### How crystals of space group P3m1 compare in density, mean nearest-neighbour distance and density of states near the Fermi level

VASP calculations at the LDA level supplied the density, mean nearest-neighbour distance and density of states near the Fermi level of the 12 crystals of space group P3m1 collected here.

| crystal | density (g/cm³) | mean nearest-neighbour distance (Å) | DOS within 0.2 eV of the Fermi level (states/eV per atom) |
|---|---|---|---|
| GaInSbN | 6.4 | 2.165 | 0.205 |
| TaNbCrC3 | 10.0 | 2.127 | 0.590 |
| TaVSi | 9.5 | 2.480 | 0.634 |
| TaWMoP3 | 10.6 | 2.448 | 0.443 |
| HfTaAlN3 | 11.9 | 2.104 | 0.192 |
| AgRh | 12.0 | 2.655 | 1.022 |
| TaVGe | 10.7 | 2.541 | 0.677 |
| TiNbVN3 | 7.0 | 2.079 | 0.539 |
| TaVC | 11.3 | 2.067 | 0.437 |
| SiGe2Sn | 5.0 | 2.475 | 0.065 |
| NiRhRu2 | 12.0 | 2.535 | 1.141 |
| InCoCu | 9.9 | 2.535 | 0.733 |

- As a rule, though not without exceptions, the density of states near the Fermi level is higher where the mean nearest-neighbour distance is larger.
- SiGe2Sn and TiNbVN3 do not fit the pattern. The mean nearest-neighbour distance of SiGe2Sn, 2.475 Å, is larger than that of TiNbVN3, 2.079 Å, but its density of states near the Fermi level is lower: 0.065 states/eV per atom versus 0.539 states/eV per atom.
- TaVSi and SiGe2Sn have nearly the same mean nearest-neighbour distance, 2.480 Å and 2.475 Å, yet their densities of states near the Fermi level differ clearly: 0.634 states/eV per atom against 0.065 states/eV per atom.